The table below lists the minimum direct gaps of 12 crystals of two elements, calculated with LAK in VASP 6.6.1. The atomic positions and cell parameters were fixed at the result of a preceding relaxation with PBEsol. The mean atomic mass listed in the table is not a result of the calculations but follows directly from the chemical formula.

| crystal | structure | minimum direct gap (eV) | mean atomic mass (u) |
|---|---|---|---|
| MgO | P6_3/mmc | 4.26 | 20.15 |
| AlN | rock salt | 6.88 | 20.49 |
| V2O5 | Cmmm | 0.97 | 25.98 |
| Ti2O3 | Pnma | 0.43 | 28.75 |
| Si7Ge | P-43m | 1.00 | 33.65 |
| Ga2O3 | Pbcn | 3.63 | 37.49 |
| WO3 | P6/mmm | 1.79 | 57.96 |
| RbCl | rock salt | 5.49 | 60.46 |
| HfO2 | Pbca | 4.74 | 70.16 |
| PbF2 | Pnma | 5.16 | 81.73 |
| ZnTe | wurtzite | 2.21 | 96.49 |
| Cs2Te | P6_3/mmc | 2.36 | 131.14 |

The minimum direct gap ranges from 0.43 eV for Ti2O3 to 6.88 eV for AlN. For the crystals listed, the minimum direct gap gives no reliable indication of the mean atomic mass.